### A table of calculated net spin moments per atom for crystals that contain palladium

Using SIESTA and vdW-DF-C09, we determined the net spin moments per atom of 12 crystals that contain palladium. The table summarizes these results. The crystal structures had been relaxed with PBEsol before these calculations. The mean atomic mass in the table was obtained directly from the formula and not from the calculations.

```
crystal              net moment per atom (μB)  mean atomic mass (u)
MnFe2Pd4Pt5 (Pmm2)                        1.1                130.64
Fe3Co4Pd4Pt (Pmm2)                        1.4                 85.34
Ni3Cu3Ag2Pd4 (P3m1)                       0.2                 84.01
PdRuSi (P-62m)                            0.0                 78.52
Fe9Pd2Pt (P4/mmm)                         2.1                 75.88
Co2Pd (I4/mcm)                            1.3                 74.76
MnFe2Co5Pd4 (Pmm2)                        1.5                 73.91
MnFe2Ni5Pd4 (Pmm2)                        1.2                 73.81
MnFe2Ni6Pd3 (Pmm2)                        1.2                 69.84
MnFeCoPd (P4mm)                           1.7                 69.03
CoNi6Pd (R-3m)                            0.7                 64.69
MnNi6Pd (P4/mmm)                          0.8                 64.19
```

- Within this set of crystals, the mean atomic mass showed no clear dependence on the net spin moment per atom.
- A mean net spin moment per atom of 1.5 μB was found for the 7 crystals that contain iron, and one of 0.6 μB for the rest.
- Among these crystals, the net spin moment per atom was largest for Fe9Pd2Pt, with 2.1 μB, and smallest for PdRuSi, with 0.0 μB.